We calculated minimum optical phonon frequency, mean nearest-neighbour distance and density of states near the Fermi level for 7 crystals that contain nitrogen. The method was r2SCAN, and the program was the unnamed code. No calculation was needed for the mean atomic mass. The formula gives it.

```
crystal    structure  min. optical phonon at Γ (cm⁻¹)  mean atomic mass (u)  mean nearest-neighbour distance (Å)  DOS within 0.2 eV of the Fermi level (states/eV per atom)
WMoN             R3m                              113                  97.9                                2.153                                                      0.524
HfMo3N4        P-6m2                               81                  65.3                                2.156                                                      0.482
Ca6SnBiN2      Fm-3m                               84                  59.6                                2.644                                                      0.440
NbRuN2         P-3m1                             -208                  55.5                                2.116                                                      0.552
TiRu2MoN4       P3m1                             -127                  50.2                                2.039                                                      0.669
NbVN2           Pmm2                              262                  43.0                                2.129                                                      0.107
NbAlN2         P-3m1                              216                  37.0                                2.085                                                      0.243
```

For the minimum optical phonon frequency, NbRuN2 marks the low end of the table and NbVN2 the high end. On the whole, the density of states near the Fermi level drops as the minimum optical phonon frequency rises. One exception involves WMoN and HfMo3N4. Of the two, WMoN has the higher minimum optical phonon frequency, 113 cm⁻¹ to 81 cm⁻¹. Its density of states near the Fermi level, at 0.524 states/eV per atom, is higher than the 0.482 states/eV per atom of HfMo3N4.

The table lists imaginary phonon frequencies as negative numbers. Any such value means this form of the structure is not stable.